For 7 crystals of space group P6_3mc, we calculated volume per atom and minimum optical phonon frequency with PET-OMat-S, using UPET. The results are given in the following table.

| crystal | volume per atom (Å³) | min. optical phonon at Γ (cm⁻¹) |
|---|---|---|
| Si2SnC3 | 12.393 | 72.36 |
| ScGa2N3 | 12.739 | 51.96 |
| HfNiGe | 15.734 | 106.92 |
| Zn2TeS | 24.812 | 24.64 |
| Cd2TeS | 31.039 | 21.04 |
| KBeSb | 31.216 | -27.47 |
| AlGa2Bi3 | 33.839 | 19.30 |

The minimum optical phonon frequency and the volume per atom tend to move in opposite directions: a higher minimum optical phonon frequency usually comes with a smaller volume per atom. Against this trend, HfNiGe has a higher minimum optical phonon frequency than Si2SnC3 (106.92 cm⁻¹ versus 72.36 cm⁻¹), and still the volume per atom of HfNiGe is larger: 15.734 Å³ against 12.393 Å³. Of all entries, Si2SnC3 shows the smallest volume per atom, 12.393 Å³, and AlGa2Bi3 the largest, 33.839 Å³. When reading the phonon table, treat each negative frequency as an imaginary one. A structure with an imaginary frequency is not stable in this form.